Results for crystals of space group P3: minimum optical phonon frequency, maximum zone-centre phonon frequency without LO shift and lattice parameter a

Here we look at 7 crystals of space group P3. For each one the table gives minimum optical phonon frequency, maximum zone-centre phonon frequency without LO shift and lattice parameter a, calculated with MACE-MPA-0+D3(BJ) using MACE.

\begin{tabular}{lrrr}
\hline
crystal & min. optical phonon at Γ (cm⁻¹) & max. phonon at Γ, no LO shift (cm⁻¹) & a (Å) \\
\hline
BiSbI3Cl3 & 41 & 230.5 & 7.354 \\
GaSbI3Cl3 & 40 & 287.1 & 7.059 \\
SbAsI3Cl3 & 39 & 293.0 & 7.301 \\
Ba2Sc3GaO8 & -97 & 863.2 & 5.634 \\
TiSi2CO8 & -105 & 1167.1 & 4.926 \\
Si2SnCO8 & -108 & 1143.6 & 4.913 \\
Ba2GaIn3O8 & -136 & 808.4 & 5.647 \\
\hline
\end{tabular}

For most crystals here, the maximum zone-centre phonon frequency without LO shift and the lattice parameter a change in opposite directions. A higher maximum zone-centre phonon frequency without LO shift usually comes with a smaller lattice parameter a. The tendency does not hold everywhere. Take SbAsI3Cl3 and GaSbI3Cl3. The maximum zone-centre phonon frequency without LO shift of SbAsI3Cl3 is 293.0 cm⁻¹ and that of GaSbI3Cl3 is 287.1 cm⁻¹, so SbAsI3Cl3 has the higher maximum zone-centre phonon frequency without LO shift. Even so, the lattice parameter a of SbAsI3Cl3 is larger than that of GaSbI3Cl3, 7.301 Å compared with 7.059 Å. The 3 crystals that contain chlorine have a mean lattice parameter a of 7.238 Å. For the rest, the mean is 5.280 Å. Of all the crystals here, BiSbI3Cl3 has the largest lattice parameter a, with 7.354 Å. The smallest lattice parameter a is found for Si2SnCO8, with 4.913 Å.

A negative value in this phonon table is not a real frequency. It is an imaginary one, and its presence tells us the structure is not stable in this form.